**Calculated ionisation energy and band gap for films that contain indium**

Below are ionisation energy and band gap of 7 films that contain indium. All values were calculated with PBEsol+D3(BJ) in Quantum ESPRESSO. Structures were relaxed beforehand with PBEsol.

| crystal | crystal structure | film | ionisation energy (eV) | band gap (eV) |
|---|---|---|---|---|
| In2SbAs(110) | – | 9 Å, As at the surface | 4.7 | 0.63 |
| InSb(110) | – | 9 Å, Sb at the surface | 4.5 | 0.69 |
| GaInAs2(100) | – | 12 Å, As at the surface | 5.0 | 0.89 |
| Ga3In3SbAs5(100) | – | 12 Å, Sb at the surface | 4.9 | 0.91 |
| Ga2InN3(110) | Cmc2_1 | 9.9 Å | 5.5 | 1.03 |
| In2O3(0001) | R-3c | 9.7 Å | 6.5 | 1.43 |
| InHO2(100) | Pmn2_1 | 9.9 Å | 6.5 | 1.68 |

A higher ionisation energy generally goes with a larger band gap here, though not in every case. In2SbAs(110) and InSb(110) go against this: In2SbAs(110) has the higher ionisation energy (4.7 eV against 4.5 eV) but the smaller band gap (0.63 eV against 0.69 eV).

Band gap is largest for InHO2(100) (1.68 eV) and smallest for In2SbAs(110) (0.63 eV). For the 3 crystals that contain antimony, mean band gap is 0.74 eV. For all others it is 1.26 eV.